# Computed minimum direct gaps of crystals of four elements

The minimum direct gaps shown here for 18 crystals of four elements come from LDA calculations run in GPAW 26.7.0. Structures used here come from an earlier relaxation with r2SCAN. The column for mean atomic mass is derived from the formula alone.

| crystal | mean atomic mass (u) | minimum direct gap (eV) |
|---|---|---|
| ZnCd2C3N6 (C2/m) | 34.19 | 2.306 |
| Li2MoGeO6 (R-3) | 27.85 | 2.498 |
| Sr2ZrTiO6 (Fm-3m) | 41.03 | 2.371 |
| Sr2ZrTiO6 (P4/mmm) | 41.03 | 2.397 |
| HfTiGe2O6 (Fm-3m) | 46.76 | 1.652 |
| Li2TiTeO6 (R3) | 28.53 | 2.827 |
| ScAl2InN4 (P2/m) | 33.72 | 1.824 |
| ScAlGa2N4 (Pm) | 33.43 | 2.851 |
| Ge2Sb2Te4S (Cm) | 103.47 | 0.404 |
| Zn3HgSe2S2 (Cm) | 77.35 | 0.480 |
| Mg2Sb3AsO12 (Cmm2) | 37.82 | 1.112 |
| NaLaPb2O6 (I-42m) | 67.23 | 0.172 |
| Ca2ScSbO6 (P4/mmm) | 34.29 | 1.633 |
| Al3GaAs2P2 (Pm) | 45.31 | 1.351 |
| ScAg2BiS4 (P2/m) | 74.74 | 1.256 |
| ZrHfTi2O8 (Pm) | 41.12 | 3.294 |
| Mg2BiSb3O12 (Cmm2) | 45.27 | 0.596 |
| Be3HgSe2S2 (Pmm2) | 56.21 | 1.388 |

Minimum direct gap and mean atomic mass tend to move in opposite directions here: a higher mean atomic mass mostly comes with a smaller minimum direct gap. Against the tendency, ZrHfTi2O8 has a higher mean atomic mass than ScAl2InN4 (41.12 u against 33.72 u) and still a minimum direct gap that is larger, 3.294 eV against 1.824 eV. Minimum direct gap ranges from 0.172 eV for NaLaPb2O6 to 3.294 eV for ZrHfTi2O8. Of the crystals in the table, 3 contain zirconium. Their mean minimum direct gap is 2.687 eV, while the remaining ones average 1.490 eV.